### Change in volume per atom and distance to the site's neighbours of silicon-doped crystals that contain nitrogen

This table holds change in volume per atom and distance to the site's neighbours for 7 silicon-doped crystals that contain nitrogen. The calculations used PBE as implemented in Quantum ESPRESSO.

| crystal | crystal structure | defect | change in volume (%) | mean distance to neighbours (Å) |
|---|---|---|---|---|
| AlGaIn2N4 | P3m1 | Si-doped, cell of 32 atoms | −0.2 | 1.85 |
| YSc4N5 | R-3m | Si-doped, cell of 30 atoms | 4.5 | 2.52 |
| AlIn3N4 | P3m1 | Si-doped, cell of 32 atoms | 0.2 | 1.88 |
| Al3NO3 | R-3m | Si-doped, cell of 28 atoms | 7.5 | 2.26 |
| Sc3InN4 | P4/mmm | Si-doped, −2.4% biaxial strain in the (001) plane, cell of 32 atoms | 8.9 | 2.60 |
| AlN | rock salt | Si-doped, cell of 32 atoms | 1.1 | 2.04 |
| Al3GaIn2N6 | P31m | Si-doped, cell of 36 atoms | 0.2 | 1.83 |

A larger distance to the site's neighbours tends to go with a larger change in volume per atom. Compare Si-doped AlGaIn2N4 and Si-doped Al3GaIn2N6. Si-doped AlGaIn2N4 has a larger distance to the site's neighbours (1.85 Å, against 1.83 Å for Si-doped Al3GaIn2N6), but a smaller change in volume per atom (−0.2 %, against 0.2 %).